## Results for point defects in crystals that contain zinc: outward shift of the neighbours, maximum shift of a host atom and defect formation energy

Calculations with PET-OMat-S in UPET 0.3.1 gave the outward shift of the neighbours, maximum shift of a host atom and defect formation energy of 10 point defects in crystals that contain zinc, which are listed in the table.

| crystal | crystal structure | defect | mean outward shift of neighbours (Å) | max. shift of a host atom (Å) | defect formation energy (eV) |
|---|---|---|---|---|---|
| MgZnO2 | R-3m | Mg-on-Zn antisite, cell of 28 atoms | 0.0 | 0.03 | −2.85 |
| Zn3HgSeS3 | P3m1 | S-on-Se antisite, cell of 32 atoms | −0.1 | 0.09 | −0.19 |
| ZnCu2O4 | I4_1/a | Cu-on-Zn antisite, cell of 28 atoms | −0.1 | 0.16 | 1.84 |
| BaMg2Zn2Si3 | P-4m2 | Si vacancy (5-fold site), cell of 31 atoms | 0.0 | 0.30 | 1.05 |
| ZnCd5Te5S | P3m1 | Cd vacancy (site 4 of 5), cell of 35 atoms | 0.1 | 0.32 | 2.46 |
| Zn2Cd3TeSe4 | Imm2 | Te-on-Cd antisite (next to 2 Se and 2 Te), cell of 30 atoms | 0.0 | 0.33 | 2.16 |
| Mg3Zn5S8 | Pm | S vacancy (site 6 of 8), cell of 31 atoms | −0.2 | 0.54 | 3.77 |
| ZnCdSe2 | R3m | Se vacancy (next to 3 Cd and 1 Zn), +2% biaxial strain in the (0001) plane, cell of 27 atoms | −0.3 | 0.63 | 2.06 |
| Zn2SeS | P3m1 | S vacancy (site 1 of 3), cell of 47 atoms | −0.2 | 0.79 | 3.65 |
| Mg2ZnCdTe4 | Cm | Te vacancy (next to 1 Cd, 2 Mg and 1 Zn), cell of 31 atoms | −0.1 | 1.53 | 2.87 |

The defect formation energy mostly rose with the maximum shift of a host atom across the table. An exception appeared between the Se vacancy in ZnCdSe2 and the Cd vacancy in ZnCd5Te5S. The maximum shift of a host atom was 0.63 Å for the Se vacancy in ZnCdSe2 and 0.32 Å for the Cd vacancy in ZnCd5Te5S, but the defect formation energy was 2.06 eV and 2.46 eV, so the defect formation energy of the Se vacancy in ZnCdSe2 was lower. The defect energies assumed neutral defects and exchange of atoms with the pure elements.